The table below lists the effective hole mass and lattice parameter a of 8 crystals of space group Pc, all calculated with PBE in GPAW.

| crystal | hole mass (mₑ) | a (Å) |
|---|---|---|
| HfTiO4 | 1.265 | 4.88 |
| ZrHfO4 | 1.921 | 5.08 |
| Mg2SiGeN4 | 1.689 | 5.14 |
| Zn2SiSnN4 | 0.515 | 5.31 |
| Hf2SiSnO8 | 2.082 | 5.61 |
| HfTiSe4 | 0.334 | 6.36 |
| GaAgSeS | 0.208 | 6.90 |
| Al4As3P | 0.255 | 6.95 |

The effective hole mass is largest for Hf2SiSnO8, at 2.082 mₑ, and smallest for GaAgSeS, at 0.208 mₑ. The effective hole mass and the lattice parameter a tend to move in opposite directions: where the effective hole mass is larger, the lattice parameter a is mostly smaller.

This is not without exceptions. Hf2SiSnO8, whose effective hole mass of 2.082 mₑ is larger than that of HfTiO4 (1.265 mₑ), has a lattice parameter a of 5.61 Å, which is larger than the 4.88 Å of HfTiO4. Among the 3 crystals that contain oxygen, the effective hole mass averages 1.756 mₑ, whereas the others give a mean of 0.600 mₑ.